The table lists the distance to the site's neighbours and change in volume per atom of 11 point defects in crystals that contain cadmium, calculated with rev-vdW-DF2 in CP2K.

```
crystal    crystal structure                                                              defect  mean distance to neighbours (Å)  change in volume (%)
Cd5HgSe5S                 R3                                          Al-doped, cell of 24 atoms                            2.426                 −0.67
HgCdTe2                P-4m2                                          As-doped, cell of 32 atoms                            2.625                 −1.62
Cd3Au             Cu3Au type                                          Pt-doped, cell of 32 atoms                            3.008                 −0.91
CdO                   Cmc2_1                     25% In, +1% biaxial strain in the (11-20) plane                            2.181                  0.72
CdAg               CsCl type                                                              25% Li                            2.907                 −1.00
In2CdS4                 Ama2                                          Ge-doped, cell of 28 atoms                            2.444                 −0.29
CdHgS2                    Cm                                                              25% Bi                            2.795                  1.79
Cd2TeS                  P3m1  In-doped, +3% biaxial strain in the (0001) plane, cell of 36 atoms                            2.759                  0.10
CdHgSeS                  R3m                                                              25% As                            2.615                 −0.48
CdGeAs2                I-42d                                          Te-doped, cell of 32 atoms                            2.824                  2.37
Ga2CdSe4                 I-4                     10% Si, −0.5% biaxial strain in the (001) plane                            2.336                  0.49
```

The distance to the site's neighbours does not follow the change in volume per atom in any recognisable way within this table. Of the crystals in the table, Te-doped CdGeAs2 has the largest change in volume per atom, 2.37 %, and As-doped HgCdTe2 the smallest change in volume per atom, −1.62 %.